## Table of crystals that contain antimony with their bulk modulus, volume per atom, Young's modulus and minimum optical phonon frequency

The table below lists the bulk modulus, volume per atom, Young's modulus and minimum optical phonon frequency of 14 crystals that contain antimony, all calculated with PET-OMat-S+D3(BJ) in UPET.

| crystal | bulk modulus (GPa) | volume per atom (Å³) | Young's modulus (GPa) | min. optical phonon at Γ (cm⁻¹) |
|---|---|---|---|---|
| NaLaMg4Sb4 (P2/m) | 42 | 28.05 | 62 | 59.5 |
| Sc2BiSbTe6 (Pm) | 41 | 30.25 | 61 | 45.0 |
| BiSb3Te3Se3 (Pm) | 36 | 29.50 | 50 | 43.7 |
| GaSb3Te4Se2 (Pm) | 41 | 28.09 | 41 | 41.0 |
| Al2InBSb4 (Pm) | 57 | 27.31 | 72 | 40.0 |
| BiSbTeSe2 (P2/m) | 36 | 29.08 | 47 | 36.7 |
| Sb4Te3Se2S (Cm) | 34 | 28.55 | 47 | 36.7 |
| Bi3SbTe5Se (Pm) | 36 | 32.41 | 47 | 36.2 |
| BiSb3Te4Se2 (Pm) | 25 | 30.61 | 43 | 35.8 |
| GaIn4Sb3As2 (Cm) | 47 | 31.07 | 58 | 34.2 |
| AlGa4Sb5 (R3m) | 49 | 28.87 | 74 | 32.0 |
| In3Sb3Te8Se (Cm) | 37 | 30.00 | 35 | 30.6 |
| Sb4Te5Se (R-3m) | 36 | 30.59 | 49 | 22.4 |
| BiSb3Te3Se3 (R3m) | 38 | 29.48 | 48 | 20.6 |

Crystals with a higher Young's modulus mostly have a higher bulk modulus as well, though not in every case. One exception is BiSb3Te3Se3 (Pm) compared with GaSb3Te4Se2: the Young's modulus of BiSb3Te3Se3 (Pm) is higher (50 GPa against 41 GPa), but its bulk modulus is lower, at 36 GPa against 41 GPa. The same thing happens with Sb4Te3Se2S and In3Sb3Te8Se. The Young's modulus of Sb4Te3Se2S is higher than that of In3Sb3Te8Se (47 GPa vs. 35 GPa), yet its bulk modulus is lower (34 GPa vs. 37 GPa).